The table lists formation energy, mean nearest-neighbour distance and minimum optical phonon frequency for 7 crystals of space group I4/mcm. All values were calculated with PET-MAD-S 1.6 in UPET.

```
crystal	formation energy (eV/atom)	mean nearest-neighbour distance (Å)	min. optical phonon at Γ (cm⁻¹)
RbInTe2	-0.9241	3.0599	45.98
Th2Si	-0.5599	3.0522	-35.99
KInTe2	-0.9179	3.0478	49.69
NaInTe2	-0.7631	3.0046	48.14
LiInTe2	-0.6349	2.9823	-110.96
ZnPbSe2	-0.6176	2.6843	-50.18
NaN3	1.2002	1.6991	-176.70
```

The minimum optical phonon frequency ranges from −176.70 cm⁻¹ for NaN3 to 49.69 cm⁻¹ for KInTe2. There is a tendency here. A higher minimum optical phonon frequency mostly means a lower formation energy. Th2Si and LiInTe2 are one exception. The minimum optical phonon frequency of Th2Si is higher (−35.99 cm⁻¹ against −110.96 cm⁻¹). But its formation energy is higher (−0.5599 eV/atom against −0.6349 eV/atom). Consider LiInTe2 −110.96 cm⁻¹, NaInTe2 48.14 cm⁻¹, KInTe2 49.69 cm⁻¹, RbInTe2 45.98 cm⁻¹. Here the minimum optical phonon frequency changes direction along the group.

The table lists phonon frequencies. Negative numbers here mark imaginary frequencies. These show that the structure is unstable in this form.